For 7 crystals of space group P-6m2 I computed the minimum direct gaps with PBE0 in VASP. The table gives the results. All structures come from an earlier relaxation with rVV10. The mean atomic mass is not a calculated result but follows from the formula.

```
crystal  minimum direct gap (eV)  mean atomic mass (u)
WMoTe4                      1.97                 131.7
GeSiC2                      3.11                  31.2
YPbPI2                      1.95                 116.2
YPbSbI2                     1.67                 134.3
WMoS4                       2.67                  68.0
WMoSe4                      2.40                  99.3
GeSnC2                      2.74                  53.8
```

The mean atomic mass and the minimum direct gap tend to run against each other: a higher mean atomic mass mostly comes with a smaller minimum direct gap. WMoTe4 and YPbPI2 go against this. WMoTe4 has the higher mean atomic mass of the two (131.7 u against 116.2 u), but its minimum direct gap of 1.97 eV is larger than the 1.95 eV of YPbPI2. GeSiC2 has the largest minimum direct gap in the table (3.11 eV), and YPbSbI2 has the smallest minimum direct gap (1.67 eV). Replacing one element by the next in its group, as in WMoS4 2.67 eV, WMoSe4 2.40 eV, WMoTe4 1.97 eV, lowers the minimum direct gap at each step.